## Table of net spin moments per atom for crystals that contain bismuth

We calculated the net spin moments per atom of 13 crystals that contain bismuth with r2SCAN+rVV10, using VASP, and collected the results in the table below. The geometries come from an earlier relaxation with PBE. We list the mean atomic mass for reference. It is taken from the formula rather than computed. Keep in mind that these calculations say nothing about whether each crystal can actually be made. Some are known only on paper.

```
crystal               net moment per atom (μB)  mean atomic mass (u)
MnBiO3 (R3m)                               0.8                  62.4
LaTiBi2O6 (P3m1)                           0.1                  70.1
RuBiO3 (R3m)                               0.2                  71.6
Cr6GaBi (P-6m2)                            0.2                  73.8
Fe3Bi3S8 (R-3m)                            0.9                  75.1
Mn6GaBi (P-6m2)                            2.3                  76.0
GaFe6Bi (P-6m2)                            2.0                  76.7
Mn2Bi2Se2O3 (I4/mmm)                       1.1                  81.5
Cr2BiP (P-6m2)                             1.6                  86.0
Fe2BiP (P-6m2)                             1.1                  87.9
CeMgBiSb (P4/nmm)                          0.4                 123.8
NaNdBiI (P4/mmm)                           0.8                 125.8
FeBi (Cmcm)                                0.0                 132.4
```

In this table there is no clear relation between the net spin moment per atom and the mean atomic mass. The mean net spin moment per atom is 1.5 μB for the group of 3 crystals that contain gallium, against 0.7 μB outside that group.